### Worked example: transverse speed of sound and mean nearest-neighbour distance of crystals of two elements

Let us work through a set of 10 crystals of two elements. Their transverse speed of sound and mean nearest-neighbour distance were calculated with VASP 6.6.1 at the rev-vdW-DF2 level and are listed below. Unlike the other columns, the mean atomic mass was not calculated with the method above but worked out from the formula.

| crystal | transverse speed of sound (km/s) | mean nearest-neighbour distance (Å) | mean atomic mass (u) |
|---|---|---|---|
| PbSe (NiAs type) | 1.703 | 3.10 | 143 |
| YZn (CsCl type) | 2.418 | 3.07 | 77 |
| PbS (NiAs type) | 1.865 | 3.00 | 120 |
| GeSe (NiAs type) | 2.377 | 2.85 | 76 |
| Pd3Pt (Cu3Au type) | 1.892 | 2.77 | 129 |
| SnS (Pnma) | 2.021 | 2.65 | 75 |
| TiSe2 (Pa-3) | 2.430 | 2.59 | 69 |
| WSe2 (Pa-3) | 2.353 | 2.55 | 114 |
| WO3 (P6/mmm) | 4.222 | 1.91 | 58 |
| AsN (Cmc2_1) | 2.591 | 1.91 | 44 |

Comparing the columns, crystals with a higher transverse speed of sound mostly have a lower mean atomic mass. Compare YZn and SnS. YZn has the higher transverse speed of sound, 2.418 km/s against 2.021 km/s. But its mean atomic mass, 77 u, is higher than the 75 u of SnS.